This table holds calculated maximum shift of a host atom, density of states near the Fermi level and defect formation energy for 8 point defects in crystals that contain selenium. The method is r2SCAN, and the program is VASP.

```
crystal,crystal structure,defect,max. shift of a host atom (Å),DOS within 0.4 eV of the Fermi level (states/eV per atom),defect formation energy (eV)
YSe,rock salt,"Y interstitial, cell of 33 atoms",0.9,0.477,10.0
LaSe,rock salt,"La interstitial, cell of 33 atoms",0.4,0.587,9.7
Ta4GaSe8,F-43m,"Ga-on-Se antisite (3-fold site), cell of 26 atoms",0.3,0.299,2.9
KCu4Se3,P4/mmm,"K vacancy, cell of 31 atoms",0.0,0.538,2.5
ZrHfSe4,R-3m,"Zr vacancy, cell of 23 atoms",1.5,0.150,2.1
TlNi2Se2,I4/mmm,"Se-on-Tl antisite, cell of 25 atoms",0.4,0.880,1.4
NiCuSe2,P3m1,"Se-on-Cu antisite (site 1 of 3), cell of 36 atoms",0.4,0.518,1.3
In2TeSe,R-3m,"Te-on-In antisite, cell of 28 atoms",0.2,0.426,1.2
```

The density of states near the Fermi level ranges from 0.150 states/eV per atom for the Zr vacancy in ZrHfSe4 up to 0.880 states/eV per atom for the Se-on-Tl antisite in TlNi2Se2. Sorting by density of states near the Fermi level does not bring the maximum shift of a host atom into any clear order.